# Computed volume per atom, band gap and shear modulus of selected crystals that contain nitrogen

This table collects calculated volume per atom, band gap and shear modulus for 9 crystals that contain nitrogen. All values come from vdW-DF-C09 calculations carried out in SIESTA 5.4.2.

| crystal | volume per atom (Å³) | band gap (eV) | shear modulus (GPa) |
|---|---|---|---|
| Ca4ZnCdN4 (Cmmm) | 16.198 | 0.28 | 49.45 |
| HfNF (half-Heusler) | 11.268 | 3.84 | 52.62 |
| Al2PN (R3m) | 15.291 | 0.00 | 55.04 |
| InAlN2 (P-4m2) | 12.990 | 1.18 | 69.61 |
| Ni2CN (P4/mmm) | 8.287 | 0.00 | 76.86 |
| ZnSiN2 (R3m) | 10.562 | 0.71 | 90.63 |
| BN (P6_3/mmc) | 8.573 | 3.05 | 105.48 |
| BN (P-6m2) | 8.433 | 4.11 | 108.95 |
| Ti3NbN4 (Pm-3m) | 9.733 | 0.00 | 200.69 |

A larger volume per atom generally goes with a lower shear modulus in this table, with some exceptions. The tendency does not hold for Ti3NbN4 and Ni2CN. With a volume per atom of 9.733 Å³, Ti3NbN4 exceeds Ni2CN (8.287 Å³), while its shear modulus of 200.69 GPa is higher than the 76.86 GPa of Ni2CN. The shear modulus ranges from 49.45 GPa for Ca4ZnCdN4 to 200.69 GPa for Ti3NbN4.